Band gap and volume per atom of crystals of space group Pm that contain arsenic

The 12 crystals of space group Pm that contain arsenic in this table are compared by band gap and volume per atom. The calculations used r2SCAN and were run in VASP. Unlike the calculated properties, the mean atomic mass requires nothing beyond the formula.

```
crystal         mean atomic mass (u)  band gap (eV)  volume per atom (Å³)
GaIn2Sb2As                    102.97          0.000                30.830
In4Sb2AsP                     101.09          0.000                31.076
In6SbAs5                       98.77          0.000                29.601
Ta2NbAsC2                      92.29          0.000                14.464
Al2GaIn2Sb3As2                 86.85          0.206                28.782
AlGa7Sb4As4                    81.36          0.000                25.804
InBSbAs                        80.58          0.000                22.942
Ga3InAs2P2                     66.97          1.170                22.779
Al5InSb2As4                    66.08          1.003                25.861
AlBSbAs                        58.62          0.000                20.879
GaAl3As4                       56.29          1.598                22.847
B2AsN                          27.64          0.000                10.198
```

- Crystals with a higher mean atomic mass tend to have a larger volume per atom.
- The tendency does not hold for Ta2NbAsC2 and Al5InSb2As4. The mean atomic mass of Ta2NbAsC2, 92.29 u, is higher than that of Al5InSb2As4, 66.08 u, but its volume per atom, 14.464 Å³, is smaller than the 25.861 Å³ of Al5InSb2As4.
- Of the crystals listed, In4Sb2AsP has the largest volume per atom, 31.076 Å³, and B2AsN has the smallest, 10.198 Å³.
- Averaged over the 8 crystals that contain antimony, the volume per atom is 26.972 Å³, compared with 17.572 Å³ for the rest.